### Crystals that contain palladium: elastic constant C13, elastic constant C12 and elastic constant C44

The elastic constant C13, elastic constant C12 and elastic constant C44 given here for 7 crystals that contain palladium come from SevenNet-l3i5 calculations in SevenNet. Not all of these crystals need be makeable. Calculations of this kind do not decide that, and some exist only on paper.

| crystal | C13 (GPa) | C12 (GPa) | C44 (GPa) |
|---|---|---|---|
| PdSi (NiAs type) | 138.7 | 156 | 63.52 |
| Ni2Pd (P-3m1) | 109.8 | 124 | 54.02 |
| Co2NiPdSn4 (P-3m1) | 98.8 | 118 | 52.69 |
| CuPd5Sn6 (P-3m1) | 72.5 | 96 | 35.41 |
| Zr3Al3PdRh2 (P-62m) | 125.9 | 145 | 30.42 |
| In2Pd3PCl (R3m) | 42.3 | 52 | 15.15 |
| ScZn2AuPd4 (R-3m) | 96.8 | 119 | 7.18 |

As a rule, the elastic constant C12 is higher where the elastic constant C13 is higher. Co2NiPdSn4 is an exception: its elastic constant C13 is higher than that of ScZn2AuPd4 (98.8 GPa against 96.8 GPa), yet its elastic constant C12 is lower (118 GPa against 119 GPa). The elastic constant C13 is highest for PdSi and lowest for In2Pd3PCl, at 138.7 GPa and 42.3 GPa.